## Results for sulfur vacancies in crystals that contain sulfur (maximum gap near the Fermi level and defect formation energy)

For this table I ran GPAW with PBE+D3(BJ) on 13 sulfur vacancies in crystals that contain sulfur and took their maximum gap near the Fermi level and defect formation energy from the output.

```
crystal	crystal structure	defect	max. gap near the Fermi level (eV)	defect formation energy (eV)
GaS	R-3m	S vacancy, +2.4% biaxial strain in the (0001) plane, cell of 51 atoms	0.8	3.263
ZrSeS	P3m1	S vacancy, cell of 26 atoms	0.7	3.614
ZrSn4S10	P-3m1	S vacancy (site 3 of 5), cell of 44 atoms	0.7	1.763
ZrS2	CdI2 type	S vacancy, −4.5% biaxial strain in the (0001) plane, cell of 26 atoms	0.6	3.192
W2Mo2SeS7	Cm	S vacancy (site 4 of 7), cell of 23 atoms	0.5	3.566
Ga2In2Se3S	P3m1	S vacancy, cell of 31 atoms	0.5	3.424
SnS2	P6_3mc	S vacancy (site 1 of 2), cell of 23 atoms	0.5	1.918
WMo2S6	Cm	S vacancy (site 5 of 6), cell of 26 atoms	0.4	3.263
Sn2SeS3	P3m1	S vacancy (site 5 of 6), cell of 35 atoms	0.4	1.521
In4TeSe2S	R3m	S vacancy, cell of 31 atoms	0.4	2.764
WSeS	P3m1	S vacancy (site 4 of 4), cell of 35 atoms	0.4	3.656
WMo3S8	Pmm2	S vacancy (site 3 of 4), cell of 23 atoms	0.3	3.381
WS2	P6_3/mmc	S vacancy, +2% biaxial strain in the (0001) plane, cell of 23 atoms	0.2	2.345
```

Of all the crystals here, the S vacancy in WSeS has the highest defect formation energy, 3.656 eV, and the S vacancy in Sn2SeS3 the lowest defect formation energy, 1.521 eV. Defect formation energy and maximum gap near the Fermi level don't seem to be connected here in any obvious way. The defects are neutral, and their energies are for atoms exchanged with the pure elements.